**Table of formation energy and density for crystals of space group Pm-3m**

For 11 crystals of space group Pm-3m, formation energy and density as calculated with r2SCAN using the unnamed code.

```
crystal   formation energy (eV/atom)  density (g/cm³)
Ti4O                          −1.197             4.83
Zr4O                          −1.200             6.72
Ba3MgO                        −1.119             4.29
K4ICl3                        −2.086             2.30
Al8CoNi3                      −0.389             4.19
HfNb3CN3                      −1.214             9.58
Sr3VO4                        −2.583             5.07
Th3ScAs4                      −1.547             8.27
Zr3SnO8                       −3.138             6.56
Hf4O                          −1.113            13.36
Sr3BiAs                       −1.081             4.53
```

Here, knowing density says little about formation energy. Going down the group in Ti4O −1.197 eV/atom, Zr4O −1.200 eV/atom, Hf4O −1.113 eV/atom, formation energy changes without a steady direction. Al8CoNi3 has the highest formation energy (−0.389 eV/atom), and Zr3SnO8 has the lowest formation energy (−3.138 eV/atom).